The table below gives the ionisation energy and electron affinity of 12 single layers, calculated with PBE in GPAW.

| crystal | ionisation energy (eV) | electron affinity (eV) |
|---|---|---|
| MnCl3 | 6.319 | 5.9 |
| TaInP2Br2 | 5.792 | 5.4 |
| GeP | 5.676 | 4.1 |
| Sn3TeSe3S2 | 5.399 | 5.3 |
| Sn3Te4Se2 | 5.377 | 5.3 |
| Ti2PtSe3S3 | 5.313 | 5.2 |
| InSbTe2Se | 5.251 | 5.2 |
| Sb2Te2S | 5.032 | 4.3 |
| Si3C5 | 4.882 | 3.5 |
| CuI | 4.801 | 2.7 |
| Pt2SnTe6 | 4.718 | 4.3 |
| ZnH2O2 | 3.989 | 1.6 |

The highest ionisation energy in the table belongs to MnCl3, at 6.319 eV, and the lowest to ZnH2O2, at 3.989 eV. In most cases, a crystal whose electron affinity is larger also has a higher ionisation energy. One exception is InSbTe2Se. Its electron affinity of 5.2 eV is larger than the 4.1 eV of GeP, but its ionisation energy, 5.251 eV, is lower than that of GeP, 5.676 eV.